Below are the mean nearest-neighbour distance, minimum direct gap, effective hole mass and density for 9 crystals of space group R-3, calculated with PBEsol as implemented in Quantum ESPRESSO 7.5.

```
crystal    mean nearest-neighbour distance (Å)  minimum direct gap (eV)  hole mass (mₑ)  density (g/cm³)
Li3AlH6                                   1.79                      3.7            1.00              1.0
TlSbO3                                    2.12                      2.4            1.06              7.0
Li8ZrO6                                   1.93                      5.2            1.30              3.0
SiPbB2O6                                  1.54                      4.7            1.45              5.7
Ba2LaTaO6                                 2.17                      3.9            1.47              7.2
TaNbAg2O6                                 2.06                      1.5            1.72              8.2
La2SnPbO6                                 2.18                      2.9            1.73              7.3
La2MgSiO6                                 1.95                      4.2            1.77              6.5
LaScB2O6                                  1.56                      4.8            1.78              4.3
```

Of all the entries, Li8ZrO6 shows the largest minimum direct gap (5.2 eV) and TaNbAg2O6 the smallest (1.5 eV). Crystals with a higher density tend to have a smaller minimum direct gap, though the trend is not strict. The trend breaks for SiPbB2O6 relative to Li3AlH6, where a higher density (5.7 g/cm³ rather than 1.0 g/cm³) comes with a minimum direct gap that is larger, namely 4.7 eV rather than 3.7 eV.